## Results table: defect formation energy and density of states near the Fermi level of point defects in crystals that contain lithium

Below are 13 point defects in crystals that contain lithium with their defect formation energy and density of states near the Fermi level, as calculated using GPAW with PBE.

| crystal | crystal structure | defect | defect formation energy (eV) | DOS within 0.4 eV of the Fermi level (states/eV per atom) |
|---|---|---|---|---|
| LiCu2P2 | I4/mmm | Cu-on-Li antisite, cell of 25 atoms | 1.900 | 0.20 |
| LiBe2 | cubic Laves | Li-on-Be antisite, cell of 48 atoms | 0.524 | 0.27 |
| Li2LuIn | Heusler | In-on-Li antisite, cell of 32 atoms | 0.174 | 0.27 |
| LiAl2Ni | Heusler | Li vacancy, cell of 31 atoms | 0.300 | 0.28 |
| NaLiAg6 | C2/m | Ag-on-Na antisite, cell of 32 atoms | −0.012 | 0.28 |
| LiIn2Pt | Heusler | Pt-on-In antisite, cell of 32 atoms | −0.018 | 0.29 |
| Li2Ga4PtRh | R-3m | Rh-on-Li antisite, cell of 32 atoms | −0.165 | 0.33 |
| Li4In2CdPd | R3m | Cd-on-Li antisite (site 2 of 4), cell of 32 atoms | 0.251 | 0.33 |
| Li2AgSn | Heusler | Sn-on-Ag antisite, cell of 32 atoms | 0.044 | 0.34 |
| LiGa4Ru | P4/mmm | Ga vacancy, cell of 23 atoms | 1.244 | 0.37 |
| Li | hcp | Li vacancy, cell of 47 atoms | 0.589 | 0.44 |
| Li3Mg2 | C2/m | Li vacancy (next to 10 Li and 4 Mg), cell of 34 atoms | 0.692 | 0.45 |
| Li2CuS2 | P-4m2 | Cu-on-Li antisite (site 1 of 2), −1.5% biaxial strain in the (001) plane, cell of 30 atoms | 1.539 | 0.51 |

No clear relation between density of states near the Fermi level and defect formation energy shows up in this table. Of all entries, the Cu-on-Li antisite in Li2CuS2 has the highest density of states near the Fermi level at 0.51 states/eV per atom, while the Cu-on-Li antisite in LiCu2P2 has the lowest at 0.20 states/eV per atom. All defects are taken as neutral. Their energies refer to atoms exchanged with the pure elements.